# The defect formation energy, outward shift of the neighbours and maximum gap near the Fermi level of point defects in crystals that contain oxygen

Using the unnamed code and r2SCAN, I worked out the defect formation energy, outward shift of the neighbours and maximum gap near the Fermi level of 10 point defects in crystals that contain oxygen. The results are gathered in the table.

```
crystal     crystal structure                                      defect  defect formation energy (eV)  mean outward shift of neighbours (Å)  max. gap near the Fermi level (eV)
ThZrTiO6                   Cm         Ti-on-Th antisite, cell of 36 atoms                           4.2                                -0.268                                 3.6
SiGeO4                 I4_1md         Si-on-Ge antisite, cell of 48 atoms                          -3.1                                -0.070                                 4.0
Ba2ZrSnO6              P4/mmm  O vacancy (next to 2 Zr), cell of 29 atoms                           7.1                                -0.005                                 3.1
Ba2NbGaO6              P4/mmm                Ba vacancy, cell of 29 atoms                           9.4                                 0.037                                 1.1
Ba3Sn2PbO9              P-3m1  Ba vacancy (site 2 of 2), cell of 29 atoms                          10.3                                 0.062                                 0.4
K2TaNbO6                   Cm   O vacancy (site 2 of 4), cell of 29 atoms                           6.3                                 0.074                                 2.2
Li3AlGa2O6                 Cm   O vacancy (site 2 of 4), cell of 35 atoms                           3.3                                 0.100                                 2.1
CdSbO3                     R3  Cd vacancy (site 2 of 2), cell of 29 atoms                           1.5                                 0.151                                 0.4
LuScB2O6                  R-3                Sc vacancy, cell of 39 atoms                          15.3                                 0.161                                 4.4
La3NbO7                  Cmcm                Nb vacancy, cell of 43 atoms                          17.5                                 0.235                                 2.4
```

Knowing the outward shift of the neighbours of a crystal in this table does not help much in guessing its maximum gap near the Fermi level. These are neutral defects, with energies counted for atoms exchanged with the pure elements.